Net spin moment per atom, band gap on the k-point mesh and volume per atom across a set of crystals of space group Pm

For 15 crystals of space group Pm I calculated the net spin moment per atom, band gap on the k-point mesh and volume per atom with PBE+U, using VASP 6.6.1. The results are in the table. Gaps under 0.1 eV are given as zero. The mean atomic mass did not need a calculation and simply followed from the chemical formula.

| crystal | mean atomic mass (u) | net moment per atom (μB) | gap on the k-point mesh (eV) | volume per atom (Å³) |
|---|---|---|---|---|
| Mn3SnP4O16 | 27.6 | 0.54 | 0.3 | 12.7 |
| V3NiAg2O10 | 36.7 | 0.13 | 0.0 | 14.0 |
| CsLi3Fe4F12 | 30.3 | 0.00 | 3.6 | 12.8 |
| Li5Ni3As4O16 | 27.4 | 0.18 | 0.0 | 10.9 |
| NaFe4Ag3F12 | 39.9 | 0.00 | 1.5 | 13.4 |
| Hf4Ni3PbO12 | 64.5 | 0.10 | 2.7 | 12.1 |
| V3NiP4O16 | 24.6 | 0.04 | 0.8 | 11.8 |
| Al3Co5O9F | 29.9 | 0.17 | 1.5 | 11.9 |
| Lu3ScV4O12 | 48.3 | 0.00 | 1.9 | 11.1 |
| NaLiCr3O7 | 24.8 | 0.50 | 0.0 | 11.8 |
| Li2V3FeO10 | 23.9 | 0.31 | 0.8 | 13.1 |
| Ca2Mg2Fe6O13 | 29.2 | 0.43 | 0.5 | 12.3 |
| KLi3Fe4F12 | 25.6 | 0.00 | 3.6 | 12.3 |
| VMn3P4O16 | 24.8 | 0.58 | 0.2 | 12.2 |
| LiMn4InO10 | 31.3 | 0.75 | 0.2 | 12.5 |

Crystals with a larger band gap on the k-point mesh mostly had a smaller net spin moment per atom. Mn3SnP4O16 and V3NiAg2O10 did not fit this. The band gap on the k-point mesh of Mn3SnP4O16 was larger (0.3 eV against 0.0 eV), but its net spin moment per atom was larger, 0.54 μB against 0.13 μB.